The maximum atomic spin moment and maximum gap near the Fermi level of 9 silver-doped crystals appear in the table that follows. They come from calculations with HSE06, carried out in VASP 6.6.1. Before these calculations were made, each structure was relaxed using PBEsol.

| crystal | crystal structure | defect | max. spin moment of an atom (μB) | max. gap near the Fermi level (eV) |
|---|---|---|---|---|
| CdZnS2 | P3m1 | Ag-doped, cell of 36 atoms | 0.150 | 1.89 |
| Ca2AsCl | P3m1 | Ag-doped, +1.5% biaxial strain in the (0001) plane, cell of 36 atoms | 0.097 | 1.94 |
| TiSiO4 | P321 | Ag-doped, cell of 36 atoms | 0.817 | 3.24 |
| Cs2Mg2I3Br3 | P-6m2 | Ag-doped, cell of 30 atoms | 0.170 | 3.89 |
| MnO | R-3m | Ag-doped, −3.6% biaxial strain in the (0001) plane, cell of 28 atoms | 4.509 | 1.68 |
| Ba2TaBiO6 | R-3 | Ag-doped, cell of 30 atoms | 0.082 | 3.00 |
| Mg3Sb2 | P-3m1 | Ag-doped, −1.5% biaxial strain in the (0001) plane, cell of 45 atoms | 0.040 | 0.45 |
| CdHClO | P6_3mc | Ag-doped, cell of 32 atoms | 0.396 | 2.50 |
| Mg2ZnO3 | P-3m1 | Ag-doped, cell of 24 atoms | 0.408 | 2.62 |

The maximum gap near the Fermi level does not follow the maximum atomic spin moment in any obvious way here. Looking down the maximum atomic spin moment column, the values run from 0.040 μB for Ag-doped Mg3Sb2 up to 4.509 μB for Ag-doped MnO.